For 6 crystals of three elements, we calculated shear modulus, Debye temperature and volume per atom with SevenNet-l3i5 as implemented in SevenNet, and the results are collected below.

| crystal | structure | shear modulus (GPa) | elastic Debye temperature (K) | volume per atom (Å³) |
|---|---|---|---|---|
| Fe2CoNi | Pmma | 68.3 | 426 | 11.41 |
| YNiRh4 | Cmmm | 62.1 | 339 | 16.63 |
| TiCoIr | Imma | 61.8 | 318 | 14.07 |
| Ti3WO8 | C222 | 33.9 | 376 | 12.38 |
| LiMg2Au | P-3m1 | 8.8 | 159 | 18.68 |
| CsGaS2 | C2/c | 5.4 | 131 | 33.14 |

At one end of the volume per atom range we find CsGaS2 with 33.14 Å³, and at the other end Fe2CoNi with 11.41 Å³. For most of these crystals, a higher Debye temperature goes along with a smaller volume per atom. The tendency does not hold for YNiRh4 and TiCoIr. The Debye temperature is 339 K for YNiRh4 and 318 K for TiCoIr, while the volume per atom is 16.63 Å³ and 14.07 Å³ respectively, so the volume per atom of YNiRh4 is larger.